# Comparison of films that contain lead by ionisation energy and band gap

For 10 films that contain lead, the ionisation energy and band gap given below were calculated with HSE06@PBE in GPAW. All structures were first relaxed with PBEsol and then used for these calculations.

| crystal | crystal structure | film | ionisation energy (eV) | band gap (eV) |
|---|---|---|---|---|
| PbGeO3(001) | C2/m | 6.7 Å | 6.733 | 2.967 |
| Pb3Se2C3O7(010) | – | 8 Å, Se at the surface | 5.667 | 2.704 |
| MgPbO2(100) | P4/nmm | 6.0 Å | 5.473 | 2.614 |
| CdPbSe2(100) | Pmn2_1 | 6.1 Å | 5.309 | 1.333 |
| ZnPbPF(100) | P4/nmm | 7.9 Å | 5.087 | 1.796 |
| Pb3TeSe2(010) | P2_1/m | 8.8 Å | 5.009 | 1.381 |
| Pb5TeSe4(100) | C2/m | 6.3 Å | 4.978 | 1.033 |
| Pb3TeSeS(11-20) | P3m1 | 10.9 Å | 4.835 | 1.014 |
| Pb2TeS(11-20) | P3m1 | 8.6 Å | 4.730 | 1.016 |
| CdPb3Te4(100) | C2/m | 14.6 Å | 4.343 | 1.149 |

Ordered by band gap, the crystals fall roughly into the same order of ionisation energy. One departure from this trend concerns CdPb3Te4(100) and Pb3TeSeS(11-20). Although the band gap of CdPb3Te4(100) is larger (1.149 eV versus 1.014 eV), its ionisation energy is lower (4.343 eV versus 4.835 eV). Crystals that contain oxygen, 3 in number, average 5.958 eV in ionisation energy, while the remainder average 4.899 eV. PbGeO3(001) has the highest ionisation energy in the table, at 6.733 eV, and CdPb3Te4(100) the lowest, at 4.343 eV.